Results for crystals that contain germanium: density, mean nearest-neighbour distance and formation energy

Using CP2K with PBE, we computed density, mean nearest-neighbour distance and formation energy for 8 crystals that contain germanium. The values follow. Unlike the other columns, the mean atomic mass follows from the formula alone.

| crystal | structure | density (g/cm³) | mean nearest-neighbour distance (Å) | mean atomic mass (u) | formation energy (eV/atom) |
|---|---|---|---|---|---|
| TiTaSi3Ge | C2 | 7.1 | 2.578 | 64 | −0.4169 |
| Si4Ge7Sn3 | Cm | 4.6 | 2.479 | 70 | 0.0853 |
| Mg4SiGe | P4/nmm | 2.5 | 2.789 | 33 | −0.1450 |
| Mg2AgGe | F-43m | 4.8 | 2.946 | 57 | 0.0059 |
| MoGe2 | Pnma | 8.2 | 2.618 | 80 | −0.1541 |
| ZrHfGeSnO8 | I-4 | 7.2 | 1.951 | 49 | −2.4745 |
| Ta3V7Ge6 | P-62m | 9.3 | 2.535 | 83 | −0.3276 |
| Cd2SiGeAs4 | I-4 | 5.0 | 2.484 | 78 | −0.1186 |

The highest density belongs to Ta3V7Ge6 (9.3 g/cm³), the lowest to Mg4SiGe (2.5 g/cm³). Where the density is higher, the formation energy is usually lower. Compared with Mg4SiGe, Mg2AgGe has a higher density (4.8 g/cm³, 2.5 g/cm³) and still a higher formation energy (0.0059 eV/atom, −0.1450 eV/atom). MoGe2 is another exception: its density is higher than that of TiTaSi3Ge (8.2 g/cm³ against 7.1 g/cm³), yet its formation energy is higher (−0.1541 eV/atom against −0.4169 eV/atom). With almost equal densities of 7.1 g/cm³ and 7.2 g/cm³, TiTaSi3Ge and ZrHfGeSnO8 still differ clearly in formation energy: −0.4169 eV/atom against −2.4745 eV/atom. For the 4 entries that contain silicon, the mean density comes to 4.8 g/cm³, compared with 7.4 g/cm³ for the rest.